## Table of volume per atom and density for crystals of space group Cc

The following table holds calculated values. It gives the volume per atom and density for 16 crystals of space group Cc. The calculations used r2SCAN in the unnamed code. The column for mean atomic mass needs no calculation. It is taken from the chemical formula.

```json
[
  {"crystal": "AgHgAsS3", "volume per atom (Å³)": 22.67, "density (g/cm³)": 5.854, "mean atomic mass (u)": 79.9},
  {"crystal": "AlGaInAs3", "volume per atom (Å³)": 24.54, "density (g/cm³)": 4.921, "mean atomic mass (u)": 72.7},
  {"crystal": "MgCd2Se3", "volume per atom (Å³)": 27.95, "density (g/cm³)": 4.814, "mean atomic mass (u)": 81.0},
  {"crystal": "GaCuSiO4", "volume per atom (Å³)": 11.26, "density (g/cm³)": 4.749, "mean atomic mass (u)": 32.2},
  {"crystal": "Cd3Se2S", "volume per atom (Å³)": 27.64, "density (g/cm³)": 5.280, "mean atomic mass (u)": 87.9},
  {"crystal": "AlGaO3", "volume per atom (Å³)": 13.76, "density (g/cm³)": 3.493, "mean atomic mass (u)": 28.9},
  {"crystal": "Ga3AsP2", "volume per atom (Å³)": 21.04, "density (g/cm³)": 4.553, "mean atomic mass (u)": 57.7},
  {"crystal": "ScAlInN3", "volume per atom (Å³)": 13.21, "density (g/cm³)": 4.793, "mean atomic mass (u)": 38.1},
  {"crystal": "CdPbAsP", "volume per atom (Å³)": 28.48, "density (g/cm³)": 6.202, "mean atomic mass (u)": 106.4},
  {"crystal": "InCuSeS", "volume per atom (Å³)": 22.82, "density (g/cm³)": 5.264, "mean atomic mass (u)": 72.3},
  {"crystal": "Cs3La3Si2I4", "volume per atom (Å³)": 45.50, "density (g/cm³)": 4.195, "mean atomic mass (u)": 114.9},
  {"crystal": "Cu2SnS3", "volume per atom (Å³)": 19.97, "density (g/cm³)": 4.739, "mean atomic mass (u)": 57.0},
  {"crystal": "Li2GeS3", "volume per atom (Å³)": 20.31, "density (g/cm³)": 2.489, "mean atomic mass (u)": 30.4},
  {"crystal": "Cu2GeSe3", "volume per atom (Å³)": 21.55, "density (g/cm³)": 5.608, "mean atomic mass (u)": 72.8},
  {"crystal": "SiGe5P8", "volume per atom (Å³)": 21.65, "density (g/cm³)": 3.500, "mean atomic mass (u)": 45.6},
  {"crystal": "CdAg2SnTe3S", "volume per atom (Å³)": 31.35, "density (g/cm³)": 5.706, "mean atomic mass (u)": 107.7}
]
```

CdPbAsP has the highest density in the table, at 6.202 g/cm³. Li2GeS3 has the lowest, at 2.489 g/cm³. As a rule, a higher density goes with a higher mean atomic mass in this table. InCuSeS and Cs3La3Si2I4 go against this tendency. The density of InCuSeS is higher, at 5.264 g/cm³ against 4.195 g/cm³. Yet its mean atomic mass is lower, at 72.3 u against 114.9 u. The lower density of Cs3La3Si2I4 comes from the room its atoms take up. Its volume per atom is 45.50 Å³, against 22.82 Å³ for InCuSeS. This holds although Cs3La3Si2I4 has the heavier atoms. Density is the ratio of mean atomic mass to volume per atom. In density, MgCd2Se3 and GaCuSiO4 hardly differ (4.814 g/cm³ and 4.749 g/cm³). In mean atomic mass they differ clearly (81.0 u and 32.2 u).